**Crystals that contain silver compared by densities of states near the Fermi level**

The table below lists the densities of states near the Fermi level of 17 crystals that contain silver, calculated with revPBE in GPAW. Atomic positions and cells were taken from a prior relaxation with PBE. Unlike the other columns, the mean atomic mass comes from the formula alone and not from the calculations.

```
crystal            mean atomic mass (u)  DOS within 0.2 eV of the Fermi level (states/eV per atom)
Co2AgRu (P3m1)                     81.7                                                       0.96
Co2AgIr (P3m1)                    104.5                                                       0.86
Co2AgRh (P3m1)                     82.2                                                       0.78
AgW3 (P2/m)                       164.8                                                       0.72
InAgSn (P3m1)                     113.8                                                       0.44
ZrZnAgC2 (I-4m2)                   57.7                                                       0.44
In2Ag2Bi (P3m1)                   130.9                                                       0.40
NiAg5Sn2 (Pmm2)                   104.4                                                       0.36
Ag3Pt (P2/m)                      129.7                                                       0.34
Al4CuAg (P4/mmm)                   46.6                                                       0.33
Ag5AuSn2 (Pmm2)                   121.7                                                       0.30
Ag5PdSn2 (Pmm2)                   110.4                                                       0.29
CuAg5Sn2 (Pmm2)                   105.0                                                       0.29
Cu3Ag3Sn2 (Pmm2)                   94.0                                                       0.28
LiGaAg2 (Heusler)                  73.1                                                       0.28
Ag2SnPbS4 (C2/m)                   83.7                                                       0.23
NaAgH2O2 (Pm)                      27.5                                                       0.04
```

No consistent pattern links the mean atomic mass to the density of states near the Fermi level among these crystals. No crystal here exceeds Co2AgRu in density of states near the Fermi level, and none falls below NaAgH2O2, whose value of 0.04 states/eV per atom compares with 0.96 states/eV per atom for Co2AgRu. Taking only the 3 crystals that contain cobalt, the density of states near the Fermi level averages 0.87 states/eV per atom, whereas the others average 0.34 states/eV per atom.